**The distance to the site's neighbours, maximum atomic spin moment and gap between filled and empty levels of point defects in crystals that contain oxygen from calculation**

I calculated the distance to the site's neighbours, maximum atomic spin moment and gap between filled and empty levels of 17 point defects in crystals that contain oxygen with HSE06, using the unnamed code, and collect the results in the table below.

| crystal | crystal structure | defect | mean distance to neighbours (Å) | max. spin moment of an atom (μB) | gap between filled and empty levels (eV) |
|---|---|---|---|---|---|
| ZrSiO4 | I4_1/amd | Cr-doped, cell of 48 atoms | 1.733 | 1.60 | 3.695 |
| GeO2 | P3_121 | 11.1% Ni | 1.777 | 2.20 | 1.565 |
| Bi2SiO5 | Cmc2_1 | Ga-doped, cell of 32 atoms | 1.834 | 0.20 | 1.188 |
| Nb2O5 | C2/c | Pt-doped, cell of 28 atoms | 1.977 | 0.70 | 2.243 |
| Sr2SnO4 | Cmce | Ga-doped, cell of 28 atoms | 1.986 | 0.32 | 0.563 |
| Ca2PtO4 | Pbam | N-doped, cell of 28 atoms | 1.990 | 0.62 | 2.197 |
| Al2O3 | Pbcn | Ge-doped, cell of 40 atoms | 2.054 | 0.25 | 1.522 |
| BiFeO3 | R3c | Rh-doped, cell of 40 atoms | 2.135 | 4.07 | 3.080 |
| LuVO4 | I4_1/amd | 12.5% P | 2.184 | 0.40 | 1.502 |
| Ca2SnO4 | Pbam | Cd-doped, cell of 28 atoms | 2.212 | 0.32 | 0.602 |
| In2O3 | R-3c | 25% Li | 2.218 | 0.64 | 1.450 |
| BaWO4 | I4_1/a | P-doped, cell of 24 atoms | 2.270 | 0.41 | 1.433 |
| LiLa2FeO6 | R-3 | 8.33% S | 2.282 | 2.84 | 1.500 |
| SnO2 | rutile | 3.12% P | 2.359 | 0.54 | 1.678 |
| TiBi2O5 | Cmc2_1 | P-doped, cell of 32 atoms | 2.379 | 0.47 | 1.505 |
| Y2O3 | C2/m | Sn-doped, cell of 30 atoms | 2.457 | 0.17 | 1.214 |
| SrTiO3 | I4/mcm | Rh-doped, cell of 40 atoms | 2.734 | 2.37 | 2.787 |

Across this set, the gap between filled and empty levels does not follow the distance to the site's neighbours in any clear way. I find a clear difference in gap between filled and empty levels between Ga-doped Sr2SnO4 and N-doped Ca2PtO4, 0.563 eV against 2.197 eV, even though their distances to the site's neighbours are close at 1.986 Å and 1.990 Å. In this set, the distance to the site's neighbours is largest for Rh-doped SrTiO3 and smallest for Cr-doped ZrSiO4, at 2.734 Å and 1.733 Å respectively.